Below are defect formation energy and maximum shift of a host atom for 10 point defects in crystals that contain aluminium. These are calculated values, obtained with PBEsol in ABINIT.

```
crystal	crystal structure	defect	defect formation energy (eV)	max. shift of a host atom (Å)
LiAl	I4_1/amd	Al vacancy, −0.75% biaxial strain in the (001) plane, cell of 31 atoms	0.8	0.389
AlH3	Pnnm	H vacancy (site 2 of 4), cell of 47 atoms	1.4	0.200
Al2PN	R3m	N vacancy, cell of 27 atoms	3.5	0.570
AlN	wurtzite	N vacancy, cell of 35 atoms	3.1	0.035
YAl2	cubic Laves	Y-on-Al antisite, cell of 24 atoms	3.5	0.102
AlAgTe2	R-3m	Te vacancy, cell of 27 atoms	0.9	1.801
AlB2P3	P3m1	B-on-P antisite (next to 4 B), cell of 24 atoms	2.7	0.153
YAl2GaN4	P-42m	Ga-on-Al antisite, cell of 32 atoms	1.6	0.057
Al2BP3	I-4m2	P interstitial, cell of 31 atoms	0.4	0.964
TiAlIrRu	P4mm	Ru-on-Ir antisite, cell of 32 atoms	0.0	0.019
```

The maximum shift of a host atom does not follow the defect formation energy in any clear way in these data. For the Te vacancy in AlAgTe2 the maximum shift of a host atom is 1.801 Å, the largest value here. For the Ru-on-Ir antisite in TiAlIrRu it is 0.019 Å, the smallest value. Each defect is neutral. Its energy assumes that atoms are exchanged with the pure elements.